Band gap, ionisation energy and electron affinity of single layers

I ran HISS calculations in the unnamed plane-wave code for 9 single layers, and the table collects their band gap, ionisation energy and electron affinity. Structure relaxation was done earlier with HSE06+D3, and I kept those structures here.

```
crystal  band gap (eV)  ionisation energy (eV)  electron affinity (eV)
CaCl2O4            5.7                    6.37                   0.646
Ga2SnI6            3.3                    6.73                   3.400
GeSbTe3            1.4                    5.38                   3.985
Bi2Te3             1.5                    5.87                   4.377
NbBr2O             2.3                    6.75                   4.410
YSiTe3             1.9                    6.47                   4.547
ZrS3               2.4                    7.01                   4.585
SiS2               2.7                    7.42                   4.682
HfW2O8             6.2                   10.90                   4.688
```

The largest electron affinity in the table belongs to HfW2O8 (4.688 eV), the smallest to CaCl2O4 (0.646 eV). I see a general tendency for a higher ionisation energy to go with a larger electron affinity. One exception is CaCl2O4: its ionisation energy is higher than that of GeSbTe3 (6.37 eV against 5.38 eV), yet its electron affinity is smaller (0.646 eV against 3.985 eV).